**Table of volume per atom and density of states near the Fermi level for crystals of space group R-3m**

I calculated the volume per atom and density of states near the Fermi level of 9 crystals of space group R-3m with PBE, using GPAW, and collect the results in the table below. The mean atomic mass follows from the formula and does not depend on the calculations.

| crystal | volume per atom (Å³) | mean atomic mass (u) | DOS within 0.2 eV of the Fermi level (states/eV per atom) |
|---|---|---|---|
| ZnSnTe2 | 27.88 | 109.8 | 0.3 |
| MgPb | 26.71 | 115.8 | 0.3 |
| InCu | 18.46 | 89.2 | 0.4 |
| Li4Zn2SnPb | 17.78 | 60.6 | 0.3 |
| TiTaSi2 | 16.80 | 71.2 | 0.6 |
| CuW | 14.45 | 123.7 | 0.6 |
| Al4AgPtRu2 | 14.36 | 76.6 | 0.6 |
| CoIr | 12.93 | 125.6 | 1.4 |
| HfTiH4 | 8.07 | 38.4 | 0.4 |

I observe a general tendency for the volume per atom to be smaller in crystals whose density of states near the Fermi level is higher, with some exceptions. This does not hold for TiTaSi2 and HfTiH4. Although TiTaSi2 has the higher density of states near the Fermi level (0.6 states/eV per atom against 0.4 states/eV per atom), its volume per atom (16.80 Å³) is larger than that of HfTiH4 (8.07 Å³).